Distance to the site's neighbours, substitution energy and change in volume per atom of aluminium-doped crystals that contain oxygen

For each of 8 aluminium-doped crystals that contain oxygen, we calculated the distance to the site's neighbours, substitution energy and change in volume per atom with MACE-MPA-0+D3(BJ), using MACE 0.3.16.

| crystal | crystal structure | defect | mean distance to neighbours (Å) | substitution energy (eV) | change in volume (%) |
|---|---|---|---|---|---|
| ZnBeO2 | P3m1 | Al-doped, cell of 36 atoms | 1.773 | -3.232 | -1.38 |
| Cd3Cu2Sn3O8 | C2 | Al-doped, cell of 32 atoms | 1.797 | -2.447 | 0.51 |
| MgZnO2 | P3m1 | Al-doped, cell of 32 atoms | 1.805 | -2.749 | -0.24 |
| HfGeO4 | I4_1/a | Al-doped, cell of 24 atoms | 1.811 | -1.623 | 0.13 |
| ZnCdO2 | P3m1 | Al-doped, cell of 32 atoms | 1.827 | -3.349 | -0.35 |
| Si3GeO8 | Cmmm | Al-doped, cell of 24 atoms | 1.878 | 0.494 | 1.12 |
| MgSiO3 | Imm2 | Al-doped, cell of 30 atoms | 1.892 | 0.317 | 1.98 |
| GeO2 | P4_2/mnm | Al-doped, cell of 24 atoms | 1.900 | -2.451 | -1.15 |

Of all the crystals in the table, Al-doped Si3GeO8 has the highest substitution energy (0.494 eV) and Al-doped ZnCdO2 has the lowest substitution energy (-3.349 eV). On the whole, the higher the substitution energy, the larger the change in volume per atom. Al-doped ZnBeO2 goes against the trend when set beside Al-doped ZnCdO2. Its substitution energy is higher, -3.232 eV against -3.349 eV, while its change in volume per atom is smaller, -1.38 % against -0.35 %. For the other crystals the mean substitution energy is -1.142 eV, whereas the 3 crystals that contain zinc average -3.110 eV. With almost equal substitution energy, -2.447 eV for Al-doped Cd3Cu2Sn3O8 and -2.451 eV for Al-doped GeO2, the two crystals still differ clearly in change in volume per atom: 0.51 % and -1.15 %. Each defect is neutral, and its energy is for atoms exchanged with the pure elements.